# Table of outward shift of the neighbours and maximum shift of a host atom, zinc vacancies in crystals that contain sulfur

Set: 8 zinc vacancies in crystals that contain sulfur. Quantities: outward shift of the neighbours and maximum shift of a host atom. Source: Stillinger-Weber calculations in LAMMPS.

| crystal | crystal structure | defect | mean outward shift of neighbours (Å) | max. shift of a host atom (Å) |
|---|---|---|---|---|
| Zn2CdHgS4 | P3m1 | Zn vacancy (site 1 of 2), +2.4% biaxial strain in the (0001) plane, cell of 31 atoms | -0.20 | 0.644 |
| Zn7HgSe2S6 | Cm | Zn vacancy (site 5 of 7), cell of 31 atoms | -0.22 | 0.427 |
| Zn5Cd5Te8S2 | Cm | Zn vacancy (site 5 of 5), cell of 39 atoms | -0.39 | 0.481 |
| Zn2SeS | P3m1 | Zn vacancy (next to 3 S and 1 Se), cell of 35 atoms | 0.07 | 0.106 |
| Zn3CdHgS5 | R3m | Zn vacancy (site 1 of 3), cell of 29 atoms | -0.33 | 0.355 |
| CdZnS2 | P3m1 | Zn vacancy (site 1 of 3), cell of 35 atoms | -0.21 | 0.626 |
| ZnS | P6_3mc | Zn vacancy (site 2 of 4), cell of 47 atoms | -0.32 | 0.337 |
| Zn3CdS4 | P3m1 | Zn vacancy (site 2 of 3), cell of 31 atoms | -0.32 | 0.338 |

Of all entries, the Zn vacancy in Zn2CdHgS4 shows the largest maximum shift of a host atom, 0.644 Å. At the other end is the Zn vacancy in Zn2SeS, with 0.106 Å. No clear trend links the maximum shift of a host atom to the outward shift of the neighbours here. Split the table by whether the crystals contain cadmium. The 5 that do have a mean maximum shift of a host atom of 0.489 Å. The others have 0.290 Å.